Computed band gap and effective electron mass of crystals that contain nitrogen

The table below lists the band gap and effective electron mass of 7 crystals that contain nitrogen. All values were calculated with rSCAN in VASP. The crystal structures used in these calculations had previously been relaxed with PBEsol.

```
crystal            band gap (eV)  electron mass (mₑ)
GaB2N3 (Imm2)              3.389               0.416
YSc4In2N7 (Cm)             1.256               0.403
InBN2 (P3m1)               1.071               0.196
AlGa2P2N (Cm)              0.730               0.164
Ge3Sn3N8 (R-3m)            0.924               0.157
MgGeN2 (R3m)               0.571               0.154
AlGa2In3N6 (P31m)          0.964               0.126
```

A larger band gap is, for the most part, accompanied by a larger effective electron mass. One deviation concerns AlGa2In3N6 and AlGa2P2N. The band gap is larger for AlGa2In3N6, at 0.964 eV against 0.730 eV, but the effective electron mass of AlGa2In3N6, 0.126 mₑ, is smaller than that of AlGa2P2N, 0.164 mₑ.